### Crystals of space group C2/m that contain iodine: band gap and formation energy

Listed below are 7 crystals of space group C2/m that contain iodine. For each, the band gap and formation energy were obtained by calculation with PBE in VASP.

| crystal | band gap (eV) | formation energy (eV/atom) |
|---|---|---|
| Li12IBr2Cl9 | 4.458 | -1.74 |
| Na5I2Cl3 | 3.454 | -1.62 |
| Ca4CSI2 | 0.885 | -1.18 |
| Ca4SeCI2 | 0.898 | -1.15 |
| Sc8P3I3 | 0.000 | -0.82 |
| LiAgBi2I8 | 0.906 | -0.67 |
| Bi4AsTe4I | 0.150 | -0.17 |

With respect to the band gap, the extremes are Li12IBr2Cl9 at 4.458 eV and Sc8P3I3 at 0.000 eV. The band gap and the formation energy tend to move in opposite directions across the table. A counterexample is provided by LiAgBi2I8 and Ca4CSI2. The band gap is 0.906 eV for LiAgBi2I8 and 0.885 eV for Ca4CSI2, so that of LiAgBi2I8 is larger. The formation energy is -0.67 eV/atom for LiAgBi2I8 and -1.18 eV/atom for Ca4CSI2, so that of LiAgBi2I8 is higher.